# Calculation record: ionisation energy and minimum direct gap of films that contain aluminium

This table contains 10 films that contain aluminium. For each, the ionisation energy and minimum direct gap were calculated with PBE in SIESTA. Structural relaxation was done in advance, with PBEsol.

```
crystal	crystal structure	film	ionisation energy (eV)	minimum direct gap (eV)
Li2AlCuAs2(11-20)	R3m	4.1 Å	3.8	1.34
AlGaIn2As4(010)	Cm	8.3 Å	4.9	1.37
Al2GaAsP2(11-20)	P3m1	7.8 Å	5.3	1.45
ScAlN2(001)	I4_1/amd	6.3 Å	3.7	1.49
Al3Ga2As4P(100)	I-4m2	8.0 Å	5.1	1.60
AlIn4Sb2P3(010)	R3m	4.3 Å	5.1	1.82
AlGaO3(001)	C2/m	16.7 Å	6.6	1.93
Al2SbP(11-20)	R3m	4.1 Å	5.4	1.95
AlH3(11-20)	R-3c	8.8 Å	6.5	2.55
LaAlH6(11-20)	R-3m	6.4 Å	5.2	2.82
```

The minimum direct gap and the ionisation energy tend to rise together: where the minimum direct gap is larger, the ionisation energy is mostly higher as well. LaAlH6(11-20) and AlGaO3(001) depart from this tendency. The minimum direct gap of LaAlH6(11-20) is larger (2.82 eV against 1.93 eV), but its ionisation energy is lower (5.2 eV against 6.6 eV). The minimum direct gap is largest for LaAlH6(11-20), at 2.82 eV, and smallest for Li2AlCuAs2(11-20), at 1.34 eV.